Computed surface energy and work function for films with (101) faces

For this numerical experiment the surface energy and work function of 9 films with (101) faces were calculated with r2SCAN, using GPAW 26.7.0, and the results are collected in the following table.

| crystal | crystal structure | film | surface energy (J/m²) | work function (eV) |
|---|---|---|---|---|
| Cr2In(101) | I4/mmm | 8.6 Å | 1.9 | 3.67 |
| TiNiSi4(101) | P4/mmm | 9.5 Å | 1.5 | 5.08 |
| Al3CuRu2(101) | P4/mmm | 11.4 Å | 2.6 | 3.90 |
| TlNi2S2(101) | I4/mmm | 10.7 Å | 0.4 | 4.79 |
| Cd(101) | I4/mmm | 13.9 Å | 0.8 | 4.27 |
| Al2Cu(101) | I4/mcm | 3.8 Å | 1.2 | 4.59 |
| Al3Ru2(101) | I4/mmm | 9.0 Å | 2.7 | 3.88 |
| BaIr2B2(101) | I4/mmm | 11.1 Å | 1.5 | 4.25 |
| BaRu2As2(101) | I4/mmm | 7.8 Å | 1.3 | 4.15 |

The work function of TiNiSi4(101), 5.08 eV, is the largest in the set, whereas that of Cr2In(101), 3.67 eV, is the smallest. As a rule, though not without exceptions, the crystals with a larger work function are those with a lower surface energy. One pair that departs from this trend is TiNiSi4(101) and Cd(101). Although the work function of TiNiSi4(101) is larger (5.08 eV compared with 4.27 eV), its surface energy of 1.5 J/m² is higher than the 0.8 J/m² found for Cd(101).